Change in volume per atom and distance to the site's neighbours of point defects in crystals that contain sulfur: calculated values

Listed below are 13 point defects in crystals that contain sulfur with their change in volume per atom and distance to the site's neighbours, calculated in MACE 0.3.16 at the MACE-MPA-0+D3(BJ) level.

```
crystal	crystal structure	defect	change in volume (%)	mean distance to neighbours (Å)
Zn3SeS2	P3m1	12.5% N	-3.826	1.976
W2SeS3	P3m1	Fe-doped, +1% biaxial strain in the (0001) plane, cell of 24 atoms	-0.770	2.333
Zn4SeS3	P-43m	Ga-doped, cell of 32 atoms	-0.419	2.342
WMoSeS3	P3m1	As-doped, cell of 24 atoms	0.237	2.547
HfS2	CdI2 type	Zn-doped, cell of 27 atoms	-2.485	2.555
TaCuS3	Pnma	Nb-doped, cell of 40 atoms	-0.139	2.561
W2Mo2SeS7	P3m1	Br-doped, cell of 48 atoms	1.000	2.617
Hf2SeS3	P3m1	As-doped, cell of 24 atoms	0.318	2.636
AlInS3	R-3	12.5% Cd	0.153	2.696
Pt2Sn3S10	C2/m	Cl-doped, cell of 45 atoms	0.819	2.737
MoTeS	P6_3mc	Sb-doped, cell of 24 atoms	3.070	2.821
Mg7SeS6	Imm2	16.7% Sb	5.495	2.849
Bi2S3	R-3m	4.76% Sb	1.358	2.996
```

In the table, the change in volume per atom of Mg7SeS6 with 16.7% Sb (5.495 %) is the largest, and that of Zn3SeS2 with 12.5% N (-3.826 %) the smallest. In most cases, a larger distance to the site's neighbours goes with a larger change in volume per atom. Zn-doped HfS2 and Ga-doped Zn4SeS3 depart from this tendency. The distance to the site's neighbours of Zn-doped HfS2 is larger (2.555 Å against 2.342 Å), but its change in volume per atom is smaller (-2.485 % against -0.419 %).